# A comparison of degree of spin polarisation near the Fermi level and net spin moment per atom for crystals of space group P2/m

For this report, the degree of spin polarisation near the Fermi level and net spin moment per atom of 12 crystals of space group P2/m were calculated with PBEsol using VASP, and the results are collected in the following table.

```
crystal    degree of spin polarisation (%)  net moment per atom (μB)
Ni7Pd                                78.73                       0.6
Co2AgPd                              74.52                       0.9
Co2Ag3Ru                             55.51                       0.7
VPtTe4                               47.32                       0.3
Fe5CoNi4                             34.23                       1.6
Mn3WSb4                              29.23                       1.0
VFeB8                                23.08                       0.0
NiPt7                                20.78                       0.2
MnNiPdPt                             13.91                       1.3
HfNb2VN4                             12.72                       0.1
MgCoPt2O4                             9.28                       0.0
MnFeCo2                               3.56                       2.0
```

The 3 crystals that contain manganese have a mean net spin moment per atom of 1.4 μB, compared with 0.5 μB for the rest. Knowing the net spin moment per atom of a crystal in this table does not give a clear indication of its degree of spin polarisation near the Fermi level.